# Surface energy and band gap for a set of films with (100) faces

The table below gives the surface energy and band gap of 6 films with (100) faces. All values were calculated with r2SCAN+D3(BJ)-ATM in the unnamed code.

```
crystal          crystal structure    film  surface energy (J/m²)  band gap (eV)
Al2O3(100)                    C2/m  17.4 Å                    1.0            5.3
ZnAlNO(100)                 Pca2_1  11.0 Å                    1.9            2.2
TiIrO4(100)                   Cmmm  12.7 Å                    1.7            0.0
ZrSO(100)                   P4/nmm  10.7 Å                    1.2            1.9
Mg2ZnCd2S5(100)               Imm2   8.0 Å                    0.6            2.7
GaInSb2(100)                Pmn2_1   8.9 Å                    0.6            0.9
```

In this table, the surface energy and the band gap show no clear relation.